Below are volume per atom and density of 13 crystals that contain caesium. We calculated them with the unnamed plane-wave code at the PBE level. Mean atomic masses were not calculated. They were taken from the formulas.

| crystal | mean atomic mass (u) | volume per atom (Å³) | density (g/cm³) |
|---|---|---|---|
| CsCu (WC type) | 98.23 | 50.56 | 3.23 |
| Cs2NaBiF6 (Fm-3m) | 61.18 | 20.45 | 4.97 |
| Cs3N (I4/mmm) | 103.18 | 35.97 | 4.76 |
| CsIr2 (I4/mmm) | 172.45 | 26.83 | 10.68 |
| Cs2Cl3 (P-3m1) | 74.43 | 43.85 | 2.82 |
| CsBa (P4/mmm) | 135.12 | 85.45 | 2.63 |
| CsRh3 (Cu3Au type) | 110.41 | 18.14 | 10.11 |
| Cs2Ge (P-3m1) | 112.82 | 65.13 | 2.88 |
| CsNi3 (Cu3Au type) | 77.25 | 16.45 | 7.80 |
| Cs3N (Im-3m) | 103.18 | 44.43 | 3.86 |
| CsV3 (Cu3Au type) | 71.43 | 17.49 | 6.78 |
| CsAg (zinc blende) | 120.39 | 79.56 | 2.51 |
| CsRu (CsCl type) | 116.99 | 24.26 | 8.01 |

CsIr2 has the highest density here (10.68 g/cm³). CsAg has the lowest (2.51 g/cm³). On the whole, the density is lower in crystals whose volume per atom is larger. CsIr2 and CsV3 go against this tendency. CsIr2 has the larger volume per atom (26.83 Å³ against 17.49 Å³), but its density is higher (10.68 g/cm³ against 6.78 g/cm³). CsV3 packs its atoms into less space than CsIr2 does. It is still the less dense of the two. The atoms of CsIr2 average 172.45 u, compared with 71.43 u for CsV3. The heavier atoms are the whole reason CsIr2 is denser. CsCu and Cs2Cl3 are another exception. CsCu has the larger volume per atom, with 50.56 Å³ against 43.85 Å³. Yet its density is higher, with 3.23 g/cm³ against 2.82 g/cm³. Density is the mean atomic mass divided by the volume per atom. For CsCu, the volume per atom is larger than for Cs2Cl3. But the mean atomic mass is also larger: 98.23 u against 74.43 u. That difference in mass is why CsCu ends up denser.